## Point defects in crystals that contain indium compared by maximum shift of a host atom, outward shift of the neighbours and defect formation energy

The table lists 11 point defects in crystals that contain indium with their maximum shift of a host atom, outward shift of the neighbours and defect formation energy. All values come from PET-OMat-S calculations run in UPET.

| crystal | crystal structure | defect | max. shift of a host atom (Å) | mean outward shift of neighbours (Å) | defect formation energy (eV) |
|---|---|---|---|---|---|
| GaInAs2 | R3m | As vacancy (next to 4 In), cell of 31 atoms | 0.280 | -0.207 | 1.958 |
| GaInAsP | R3m | As-on-In antisite, −0.75% biaxial strain in the (0001) plane, cell of 28 atoms | 0.099 | -0.024 | 1.582 |
| In2SnTe | I-42d | In vacancy, cell of 31 atoms | 0.812 | -0.324 | 1.256 |
| Sc2InN3 | P-3m1 | N vacancy (site 4 of 4), cell of 35 atoms | 0.030 | 0.001 | 1.187 |
| In8As5N3 | I-4m2 | As vacancy (site 1 of 2), cell of 31 atoms | 0.490 | -0.117 | 1.119 |
| GaInSb2 | R3m | Ga-on-Sb antisite (next to 1 Ga and 3 In), cell of 28 atoms | 0.201 | -0.160 | 1.039 |
| InAgAu3 | P3m1 | Au vacancy (next to 2 Ag, 6 Au and 3 In), cell of 29 atoms | 0.409 | -0.159 | 0.640 |
| In3Ni2 | P-3m1 | Ni vacancy, cell of 29 atoms | 0.098 | -0.021 | 0.617 |
| Al2Ga3InP6 | Pmm2 | In-on-Ga antisite (site 2 of 2), cell of 24 atoms | 0.141 | 0.133 | 0.399 |
| AlGa3In2As6 | C2 | Al-on-In antisite (site 1 of 2), cell of 36 atoms | 0.147 | -0.134 | -0.452 |
| YSc2InN4 | I-4m2 | Y-on-In antisite, cell of 32 atoms | 0.029 | -0.008 | -4.136 |

The In-on-Ga antisite in Al2Ga3InP6 has the largest outward shift of the neighbours here, 0.133 Å. The In vacancy in In2SnTe has the smallest, -0.324 Å. The maximum shift of a host atom and the outward shift of the neighbours tend to go opposite ways. A larger maximum shift of a host atom usually comes with a smaller outward shift of the neighbours. There can be exceptions. The As vacancy in In8As5N3 and the Ga-on-Sb antisite in GaInSb2 break the pattern. The maximum shift of a host atom of the As vacancy in In8As5N3 is larger: 0.490 Å against 0.201 Å. But its outward shift of the neighbours is larger: -0.117 Å against -0.160 Å.

We treat the defects as neutral. Each energy assumes the atoms come from or go to the pure elements.